### Calculated density, maximum zone-centre phonon frequency without LO shift and minimum optical phonon frequency for crystals that contain tin

The table holds the density, maximum zone-centre phonon frequency without LO shift and minimum optical phonon frequency of 9 crystals that contain tin. All values are my own calculations with PBE+D3(BJ), run in VASP.

```
crystal            density (g/cm³)  max. phonon at Γ, no LO shift (cm⁻¹)  min. optical phonon at Γ (cm⁻¹)
SnTe2 (CdI2 type)            6.828                                   146                            107.7
ZnSn3O4 (P4mm)               5.863                                   544                             32.5
CuSnO2 (P4mm)                5.813                                   521                            149.0
ZnSn2O3 (P4/nmm)             5.678                                   577                           −120.0
SnTeSe (P6_3mc)              6.581                                   165                            −52.5
MgSn3O4 (Amm2)               5.328                                   565                             76.9
MgSn5O6 (Pmm2)               5.673                                   604                             50.6
ZnSn3O4 (I4mm)               5.910                                   551                             79.1
SrSnO2 (P4mm)                5.881                                   362                            143.2
```

- Of all entries, SnTe2 comes out with the highest density (6.828 g/cm³), while MgSn3O4 has the lowest (5.328 g/cm³).
- As a rule, a higher density goes with a lower maximum zone-centre phonon frequency without LO shift in this table.
- An exception I find is ZnSn3O4 (I4mm), whose density (5.910 g/cm³) is higher than that of CuSnO2 (5.813 g/cm³) while its maximum zone-centre phonon frequency without LO shift (551 cm⁻¹) is higher than that of CuSnO2 (521 cm⁻¹).
- The density hardly differs between ZnSn3O4 (I4mm) (5.910 g/cm³) and SrSnO2 (5.881 g/cm³), while the maximum zone-centre phonon frequency without LO shift does, 551 cm⁻¹ against 362 cm⁻¹.

I list imaginary phonon frequencies as negative numbers in the table. Where one appears, the structure is not stable in the form given here.